The mean nearest-neighbour distance, density and minimum direct gap shown in the table for 11 crystals of space group R-3m are not measured but computed, using AM05 as implemented in VASP. The mean atomic mass given in the table is not a result of the calculations but follows directly from the chemical formula.

| crystal | mean nearest-neighbour distance (Å) | mean atomic mass (u) | density (g/cm³) | minimum direct gap (eV) |
|---|---|---|---|---|
| B | 1.7215 | 10.8 | 2.511 | 1.67 |
| CaSnN2 | 2.0440 | 46.7 | 4.072 | 0.97 |
| BaHgO2 | 2.1592 | 92.5 | 6.329 | 2.83 |
| ScGaN2 | 2.1638 | 35.7 | 5.754 | 1.20 |
| Sc3GaN4 | 2.1974 | 32.6 | 5.040 | 1.47 |
| Sc2AlIn2N5 | 2.2168 | 41.7 | 6.199 | 1.90 |
| NaInO2 | 2.2716 | 42.5 | 5.609 | 2.13 |
| KLaO2 | 2.5507 | 52.5 | 4.729 | 3.85 |
| MgPbS2 | 2.7229 | 73.9 | 5.671 | 1.36 |
| CdPbS2 | 2.7865 | 95.9 | 7.008 | 1.11 |
| Pb7Se3S4 | 2.9870 | 129.7 | 7.988 | 0.27 |

- Crystals with a higher density tend to have a higher mean atomic mass as well, although this is a tendency rather than a strict rule.
- A counterexample is provided by ScGaN2, whose density of 5.754 g/cm³ is higher than the 4.729 g/cm³ of KLaO2, while its mean atomic mass (35.7 u) is nevertheless lower than the 52.5 u of KLaO2.
- Density is the mean atomic mass divided by the volume per atom, and this explains why KLaO2 is less dense than ScGaN2 despite its heavier atoms. Those atoms take up more room, 18.434 Å³ as opposed to 10.294 Å³, and the larger volume outweighs the higher mass.
- Likewise, Sc3GaN4 has a higher density than CaSnN2, at 5.040 g/cm³ compared with 4.072 g/cm³, and yet the mean atomic mass of Sc3GaN4 (32.6 u) is lower than that of CaSnN2 (46.7 u).
- One might expect the heavier atoms of CaSnN2 to make it the denser crystal, but CaSnN2 is in fact less dense than Sc3GaN4. Each of its atoms occupies more space, 19.043 Å³ compared with 10.734 Å³, and because density is mean atomic mass over volume per atom, this larger volume outweighs the greater mass.